The density, Young's modulus and bulk modulus of crystals that contain titanium

For 11 crystals that contain titanium, the density, Young's modulus and bulk modulus were calculated with SevenNet-l3i5, using SevenNet 0.13.0. The table collects the results.

| crystal | structure | density (g/cm³) | Young's modulus (GPa) | bulk modulus (GPa) |
|---|---|---|---|---|
| Rb2KTi3P3Br6 | P-62m | 3.4 | 27 | 35.79 |
| Ba2TiMnO6 | P4/mmm | 6.1 | 231 | 146.65 |
| TiGaCu6 | P4/mmm | 8.1 | 91 | 136.85 |
| BaSrTiNbO6 | F-43m | 5.7 | 206 | 158.09 |
| LaTiGe2 | Cmcm | 6.2 | 72 | 81.30 |
| Zr2TiVC4 | Pmmm | 5.9 | 397 | 230.58 |
| CaTi2PbO6 | Pmm2 | 5.3 | 88 | 65.52 |
| TiF2 | fluorite | 4.1 | 110 | 128.72 |
| TiNbVSi6 | P2 | 4.8 | 169 | 169.27 |
| Ti3NbO8 | Immm | 4.5 | 235 | 207.36 |
| TiC | zinc blende | 3.8 | 122 | 171.62 |

The density ranges from 3.4 g/cm³ for Rb2KTi3P3Br6 to 8.1 g/cm³ for TiGaCu6. The density does not follow the Young's modulus in any clear way within this set.

Calculations of this kind do not show whether all of these crystals can be made. Some of them exist only on paper.